Change in volume per atom, substitution energy and distance to the site's neighbours of bismuth-doped crystals

This table summarizes calculated values of change in volume per atom, substitution energy and distance to the site's neighbours for 17 bismuth-doped crystals. Each value comes from rVV10, as implemented in the unnamed code.

\begin{tabular}{lrrrrr}
\hline
crystal & crystal structure & defect & change in volume (\%) & substitution energy (eV) & mean distance to neighbours (Å) \\
\hline
NbSe2 & P6\_3/mmc & Bi-doped, cell of 54 atoms & 0.5 & 1.655 & 3.1557 \\
NbWS4 & P-6m2 & Bi-doped, cell of 24 atoms & 4.3 & 5.030 & 2.7011 \\
Sb2Te2Se & R-3m & Bi-doped, cell of 35 atoms & 0.5 & -0.273 & 3.1053 \\
NbWTeSe3 & P3m1 & Bi-doped, cell of 24 atoms & 5.7 & 2.813 & 2.8472 \\
MoTe2 & P6\_3/mmc & Bi-doped, cell of 24 atoms & 5.3 & 2.876 & 3.1029 \\
Mo2Te3S & P3m1 & Bi-doped, cell of 24 atoms & 0.5 & 0.854 & 2.9273 \\
Sb2AsS2 & C2/m & Bi-doped, cell of 30 atoms & 2.2 & 0.251 & 2.9183 \\
Ge2Sb2Te5 & P-3m1 & Bi-doped, cell of 36 atoms & 1.2 & 0.253 & 3.1712 \\
ZrSnTe4 & P-3m1 & Bi-doped, cell of 24 atoms & 1.0 & 0.242 & 3.1088 \\
GaS & P6\_3/mmc & Bi-doped, cell of 32 atoms & 3.9 & 2.750 & 2.7784 \\
MoO3 & P2\_1/m & Bi-doped, cell of 32 atoms & 1.4 & 7.680 & 2.0845 \\
In3Te4 & R-3m & Bi-doped, cell of 28 atoms & 1.2 & 0.340 & 3.1705 \\
GeSb4Te6S & P-3m1 & Bi-doped, cell of 36 atoms & 0.5 & -0.229 & 3.1914 \\
SbTe & P-3m1 & Bi-doped, cell of 48 atoms & 0.3 & -0.246 & 3.1993 \\
WMo3S8 & P-6m2 & Bi-doped, cell of 36 atoms & 2.3 & 3.024 & 2.9475 \\
MoS2 & R3m & Bi-doped, cell of 36 atoms & 3.8 & 5.347 & 2.7159 \\
WMo3Te6Se2 & P3m1 & Bi-doped, cell of 36 atoms & 3.3 & 2.809 & 3.0016 \\
\hline
\end{tabular}

A higher substitution energy generally goes along with a larger change in volume per atom in this set. Not every pair follows this pattern. Although Bi-doped MoO3 has a higher substitution energy than Bi-doped NbWTeSe3, 7.680 eV versus 2.813 eV, its change in volume per atom of 1.4 % is smaller than that of Bi-doped NbWTeSe3, which is 5.7 %. Another exception is found in Bi-doped NbSe2 and Bi-doped Sb2AsS2. Here Bi-doped NbSe2 has the higher substitution energy, 1.655 eV against 0.251 eV for Bi-doped Sb2AsS2, while its change in volume per atom of 0.5 % is smaller than that of Bi-doped Sb2AsS2, which is 2.2 %. The 4 crystals that contain tungsten have a mean change in volume per atom of 3.9 %, compared with 1.7 % for the rest. Consider Bi-doped NbWTeSe3 and Bi-doped WMo3Te6Se2: their substitution energies nearly coincide (2.813 eV and 2.809 eV), whereas the change in volume per atom is 5.7 % for the former and 3.3 % for the latter.